## A table of mean nearest-neighbour distance and in-plane Young's modulus for single layers

Each row of the table below is one of 9 single layers. The columns give the mean nearest-neighbour distance and in-plane Young's modulus, which we calculated with revPBE in GPAW.

```
crystal  mean nearest-neighbour distance (Å)  in-plane Young's modulus (N/m)
NbTe2                                   2.82                            53.8
TiTe2                                   2.80                            40.1
WTe2                                    2.75                            83.2
WSe2                                    2.56                           111.8
WSeS                                    2.47                           123.3
MoSeS                                   2.47                           109.1
TiS2                                    2.44                            71.4
WS2                                     2.43                           134.8
WO2                                     2.06                           229.5
```

The in-plane Young's modulus was highest for WO2 at 229.5 N/m and lowest for TiTe2 at 40.1 N/m. As a rule, a larger mean nearest-neighbour distance went along with a lower in-plane Young's modulus in this table. The rule was a tendency, and it had exceptions. Not all crystals followed this. Compared with TiS2, WSe2 had a larger mean nearest-neighbour distance, 2.56 Å against 2.44 Å, and still a higher in-plane Young's modulus, 111.8 N/m against 71.4 N/m. We split the table into two groups. The 3 crystals that contain tellurium had a mean in-plane Young's modulus of 59.0 N/m, and the rest had a mean of 130.0 N/m.